Crystals of space group R-3m: density, mean nearest-neighbour distance, formation energy and minimum direct gap

For 12 crystals of space group R-3m, the table reports the density, mean nearest-neighbour distance, formation energy and minimum direct gap, computed at the r2SCAN+rVV10 level in VASP.

```
crystal,density (g/cm³),mean nearest-neighbour distance (Å),formation energy (eV/atom),minimum direct gap (eV)
La2GeI2,5.3,3.171,-1.66,0.60
LiYTe2,5.1,3.045,-1.54,2.42
ScGaN2,5.7,2.167,-1.26,3.31
SnPbI4,5.5,3.209,-0.90,2.22
NaTlS2,5.5,2.759,-0.75,1.21
BS,2.6,1.823,-0.54,3.42
Pb4Sb2Te2S5,6.9,2.958,-0.52,0.43
Pb4P2Te2S5,6.6,2.837,-0.35,0.28
GeBi2As2I2,7.1,2.972,-0.25,0.29
PbSb2Te4,6.8,3.090,-0.23,0.48
Sb2Te2Se,6.2,2.989,-0.20,0.15
As2Te2Se,6.0,2.806,-0.05,0.65
```

Values of the density lie between 2.6 g/cm³, for BS, and 7.1 g/cm³, for GeBi2As2I2. As a tendency, the density is lower for crystals whose minimum direct gap is larger. One case that departs from this is ScGaN2, whose minimum direct gap of 3.31 eV exceeds the 0.60 eV of La2GeI2, while its density of 5.7 g/cm³ is higher than the 5.3 g/cm³ of La2GeI2. Separating the 3 crystals that contain antimony from the others gives mean values of the density of 6.6 g/cm³ and 5.5 g/cm³, respectively.